# Calculated volume per atom and maximum atomic spin moment for crystals of space group R-3m

Below are the volume per atom and maximum atomic spin moment for 9 crystals of space group R-3m. All values come from PBEsol calculations that I ran in GPAW 26.7.0.

```
crystal     volume per atom (Å³)  max. spin moment of an atom (μB)
Co3GeSnS2                   14.0                             0.171
CoGe                        12.3                             0.248
AlRuBi2O6                   11.8                             0.762
Fe2PBr                      14.6                             0.996
CrMoC2                       9.3                             1.605
Fe6Si                       10.9                             2.278
In2FeCu4Mo                  14.2                             2.776
ZnCrTe2                     22.2                             2.993
MgMnO2                      10.2                             4.322
```

Maximum atomic spin moment and volume per atom do not appear to be related in any obvious way here.